Calculation of minimum direct gap and mean nearest-neighbour distance for crystals that contain silicon

Calculations were carried out with the unnamed plane-wave code at the r2SCAN+SOC level for 13 crystals that contain silicon. The minimum direct gap and mean nearest-neighbour distance obtained are listed below. The column for the mean atomic mass is given by the formula and does not depend on the calculations.

```
crystal             minimum direct gap (eV)  mean nearest-neighbour distance (Å)  mean atomic mass (u)
Ca3SiTe (P-6m2)                         0.7                               3.1067                    55
Li2ZnSiSe2S2 (C2)                       2.8                               2.2705                    41
SiO2 (Pbca)                             6.9                               1.7541                    20
ZnCu2SiSe2S2 (C2)                       1.2                               2.2484                    55
TiSi2O6 (C222)                          4.8                               1.6350                    22
ZnSiN2 (Pna2_1)                         4.2                               1.8119                    30
HfSiO4 (F-43m)                          5.3                               1.6705                    45
HfSiO4 (I4_1/amd)                       6.4                               1.7051                    45
ZrSi2O6 (C222)                          5.8                               1.6521                    27
CdAg2SiTe4 (I-42m)                      0.4                               2.6441                   108
Ti3SiC4 (P-43m)                         1.0                               1.9635                    27
Si2SnO6 (C222)                          4.0                               1.6450                    30
BeCu2SiSeS3 (Cm)                        1.7                               2.1938                    42
```

Among the crystals listed, the minimum direct gap is largest for SiO2, at 6.9 eV, and smallest for CdAg2SiTe4, at 0.4 eV. Crystals with a larger minimum direct gap tend to have a smaller mean nearest-neighbour distance. SiO2 goes against this: its minimum direct gap is larger than that of TiSi2O6 (6.9 eV against 4.8 eV), yet its mean nearest-neighbour distance is larger (1.7541 Å against 1.6350 Å). For Li2ZnSiSe2S2 relative to Ti3SiC4, too, the tendency is not observed. With 2.8 eV against 1.0 eV, the minimum direct gap of Li2ZnSiSe2S2 is larger, whereas its mean nearest-neighbour distance of 2.2705 Å is larger than the value of 1.9635 Å found for Ti3SiC4. For the 6 entries that contain oxygen, the minimum direct gap averages 5.5 eV. The remaining entries average 1.7 eV.